We calculate the Poisson's ratio, elastic constant C11 and lattice parameter a of 7 crystals of space group R-3 that contain oxygen with MACE-MPA-0, using MACE, and collect the results in the table below.

| crystal | Poisson's ratio | C11 (GPa) | a (Å) |
|---|---|---|---|
| MgHgC2O6 | 0.373 | 173.45 | 4.882 |
| VPbB2O6 | 0.321 | 221.41 | 4.933 |
| LaScB2O6 | 0.337 | 235.35 | 4.987 |
| Li2PtOsO6 | 0.284 | 233.32 | 5.167 |
| Li2NbSbO6 | 0.218 | 252.53 | 5.230 |
| Y2SnPbO6 | 0.315 | 199.21 | 6.028 |
| Bi2TeO6 | 0.254 | 45.28 | 6.091 |

Bi2TeO6 shows the largest lattice parameter a in the table, at 6.091 Å, while MgHgC2O6 has the smallest, at 4.882 Å. The table shows a tendency for Poisson's ratio to fall where lattice parameter a rises. One departure is seen for LaScB2O6, whose lattice parameter a of 4.987 Å is larger than the 4.933 Å of VPbB2O6, while its Poisson's ratio of 0.337 is higher than the 0.321 of VPbB2O6.